# Effective hole mass, effective electron mass and mean nearest-neighbour distance of crystals of space group I-4m2 that contain phosphorus

The values in this table are effective hole mass, effective electron mass and mean nearest-neighbour distance for 8 crystals of space group I-4m2 that contain phosphorus, calculated in VASP 6.6.1 at the LAK level.

```
crystal   hole mass (mₑ)  electron mass (mₑ)  mean nearest-neighbour distance (Å)
Al2In3P5           0.314               0.216                               2.4872
Ga2BP3             0.266               0.376                               2.2230
Ga2In3P5           0.242               0.116                               2.4961
In5AsP4            0.193               0.078                               2.6014
Ga3As2P            0.172               0.083                               2.4502
Ga5As4P            0.154               0.071                               2.4679
In3As2P            0.104               0.041                               2.6462
In5As4P            0.082               0.031                               2.6623
```

The mean nearest-neighbour distance is largest for In5As4P, with 2.6623 Å, and smallest for Ga2BP3, with 2.2230 Å. The effective electron mass and the mean nearest-neighbour distance broadly run in opposite directions here. A larger effective electron mass usually means a smaller mean nearest-neighbour distance, though not in every case. Al2In3P5 goes against this. Its effective electron mass is larger than that of Ga3As2P (0.216 mₑ against 0.083 mₑ), yet its mean nearest-neighbour distance is larger (2.4872 Å against 2.4502 Å). Another exception shows up when Ga2In3P5 is compared with Ga5As4P. The effective electron mass of Ga2In3P5 is larger, 0.116 mₑ against 0.071 mₑ, yet its mean nearest-neighbour distance is larger: 2.4961 Å for Ga2In3P5 and 2.4679 Å for Ga5As4P.